For 6 crystals that contain tungsten we compute the bulk modulus, density of states near the Fermi level and shear modulus with PBEsol in GPAW 26.7.0. The table gives the values.

| crystal | bulk modulus (GPa) | DOS within 0.2 eV of the Fermi level (states/eV per atom) | shear modulus (GPa) |
|---|---|---|---|
| Ti2WGe6 (C222) | 151.15 | 0.310 | 116 |
| TaW2C3 (P-6m2) | 372.67 | 0.352 | 238 |
| NbW3 (Cmmm) | 284.64 | 0.407 | 130 |
| ZrWC (P3m1) | 228.78 | 0.573 | 68 |
| WPb2 (P6_222) | 111.59 | 0.605 | 40 |
| AlFe2W (Heusler) | 260.22 | 0.808 | 72 |

The density of states near the Fermi level spans from 0.310 states/eV per atom for Ti2WGe6 to 0.808 states/eV per atom for AlFe2W. Crystals with a higher density of states near the Fermi level mostly have a lower shear modulus. A case that does not fit is the comparison of TaW2C3 (density of states near the Fermi level 0.352 states/eV per atom, shear modulus 238 GPa) with Ti2WGe6 (density of states near the Fermi level 0.310 states/eV per atom, shear modulus 116 GPa), where the higher density of states near the Fermi level is accompanied by a higher shear modulus.